**Computed density and effective electron mass for crystals of three elements**

For 8 crystals of three elements, the density and effective electron mass were calculated in GPAW with PBE, and the table collects the results.

```
crystal   structure  density (g/cm³)  electron mass (mₑ)
Si3Sn2C5         Cm            5.019                0.30
K5AgS3        P-62m            2.199                0.32
HfGeO4         Cmmm            7.678                0.32
RbAu3S2        C2/m            6.837                0.37
Hf2GeN4        Imma            9.171                0.44
Rb3NaH4        Pmmm            2.439                0.49
MgTiO3       I4/mcm            3.743                0.81
ScBS3          R-3c            2.597                0.90
```

Hf2GeN4 had the highest density, 9.171 g/cm³, and K5AgS3 the lowest, 2.199 g/cm³. Across the table, the effective electron mass gave no clear indication of the density. Volumes from PBE are usually a little larger than measured ones, which makes the densities slightly too low.